Formation energy, density and volume per atom for crystals that contain tellurium: calculated values

For 16 crystals that contain tellurium, the formation energy, density and volume per atom were calculated with LDA, using CP2K, and are collected in the following table. The mean atomic mass is not a result of the calculations but follows directly from the formula.

```
crystal       structure  formation energy (eV/atom)  mean atomic mass (u)  density (g/cm³)  volume per atom (Å³)
GaTe                R3m                      -0.334                 98.66             5.61                29.227
Ge6Sn2TeSe7          Pm                      -0.232                 84.60             6.06                23.165
Ge2SnTe2Se           P1                      -0.154                 99.69             6.29                26.297
Sn6Te2Se3S           Pm                      -0.343                103.04             6.35                26.925
In2Sb2Te3Se3        R3m                      -0.296                109.29             6.57                27.613
Ga2GeSb2Te7        P3m1                      -0.126                112.40             6.68                27.938
CdHgTeSe           Pmm2                      -0.296                129.89             7.02                30.714
HgZnTe2             R3m                      -0.264                130.29             7.09                30.534
BiAsTe3            C2/m                      -0.077                133.34             7.25                30.555
Zr3Te2S             R32                      -1.204                 93.49             7.36                21.107
ScNi6Te2C2           Pm                      -0.013                 61.49             7.42                13.763
FeTe2          P6_3/mmc                       0.021                103.68             7.46                23.083
ZnHg3Te2Se2          Pm                      -0.223                135.04             7.65                29.293
Bi5SbTe9             Cm                      -0.189                154.34             7.79                32.887
Hg4Te3Se           Pmm2                      -0.153                158.02             8.10                32.414
Pb4Te3S           Pm-3m                      -0.366                155.46             8.51                30.323
```

When the crystals are compared by formation energy and by density, no clear connection between the two is found. The 3 crystals that contain sulfur have a mean formation energy of -0.638 eV/atom, and the others one of -0.180 eV/atom. The formation energy is highest for FeTe2 (0.021 eV/atom) and lowest for Zr3Te2S (-1.204 eV/atom).